Below you will find density and mean nearest-neighbour distance of 14 crystals of space group R3m. The numbers come from HSE06 calculations run in the unnamed code. Whether all of these crystals can be made is not something these calculations reveal, and some of them have only been described on paper.

| crystal | density (g/cm³) | mean nearest-neighbour distance (Å) |
|---|---|---|
| AgTeCN | 3.6 | 1.66 |
| ZnO | 5.7 | 1.98 |
| ScSbO3 | 4.8 | 2.00 |
| Al5As2PN2 | 3.4 | 2.12 |
| CdO | 6.5 | 2.19 |
| Ga4InAs4N | 5.5 | 2.32 |
| CuGeAsTe | 5.7 | 2.45 |
| Ga5Sb3P2 | 5.1 | 2.48 |
| CaAl4As4Se | 3.5 | 2.49 |
| BeCd4Te4Se | 5.5 | 2.67 |
| In5Sb3P2 | 5.3 | 2.67 |
| Ga3In2Sb5 | 5.5 | 2.70 |
| Ca2LiPt | 4.2 | 2.77 |
| Sr2AgPt | 5.6 | 2.98 |

Of all the crystals listed, CdO has the highest density (6.5 g/cm³) and Al5As2PN2 the lowest (3.4 g/cm³). We could not find any clear link between density and mean nearest-neighbour distance in these results. The density hardly differs between ZnO (5.7 g/cm³) and Sr2AgPt (5.6 g/cm³), while the mean nearest-neighbour distance clearly does (1.98 Å and 2.98 Å). For density, the mean is 4.2 g/cm³ across the 3 crystals that contain nitrogen and 5.2 g/cm³ across the others.